With rev-vdW-DF2 in VASP, the volumes per atom were calculated for 17 crystals that contain bismuth. The results are listed in the table. The mean atomic mass is fixed by the formula. It is not obtained from the calculations.

| crystal | structure | mean atomic mass (u) | volume per atom (Å³) |
|---|---|---|---|
| BiBr3 | P2_1/c | 112.17 | 35.6 |
| BiSb3Te6 | Cm | 133.99 | 33.2 |
| Bi2Te2Se | R-3m | 150.43 | 32.8 |
| BiSbTe2Se | C2/m | 132.98 | 31.9 |
| GaSnBiTe4 | R3m | 129.69 | 31.1 |
| ScGe2BiTe5 | P3m1 | 115.24 | 29.7 |
| MnBi2P2I2 | R-3m | 112.66 | 27.7 |
| Bi2Te2O | C2/m | 137.83 | 27.6 |
| Bi4P2Se3 | P-3m1 | 126.09 | 27.2 |
| Ge2BiSbSe5 | P3m1 | 96.76 | 25.6 |
| BiSb3S6 | R3m | 76.66 | 24.7 |
| InBiS3 | R3m | 84.00 | 24.3 |
| NbBiCl | P3m1 | 112.45 | 23.4 |
| InCuBi | I4mm | 129.12 | 23.0 |
| Bi2S2O | P4/nmm | 99.62 | 22.0 |
| Sc2BiClO4 | P4/mmm | 49.79 | 17.8 |
| TlMo2BiO6 | Pmm2 | 70.13 | 13.1 |

A tendency is seen between volume per atom and mean atomic mass. Where the volume per atom is larger, the mean atomic mass is mostly higher too. One exception is BiBr3 compared with Bi2Te2O: BiBr3 has the larger volume per atom of the two (35.6 Å³ against 27.6 Å³), yet its mean atomic mass is lower (112.17 u against 137.83 u). A further exception is given by Ge2BiSbSe5 and InCuBi. The volume per atom of Ge2BiSbSe5 is larger, 25.6 Å³ compared with 23.0 Å³. Its mean atomic mass, however, is lower: 96.76 u for Ge2BiSbSe5, 129.12 u for InCuBi. If only the 4 crystals that contain oxygen are taken, the mean volume per atom is 20.1 Å³. For the others, the mean is 28.5 Å³. At the top of the range in volume per atom stands BiBr3, with 35.6 Å³. At the bottom stands TlMo2BiO6, with 13.1 Å³.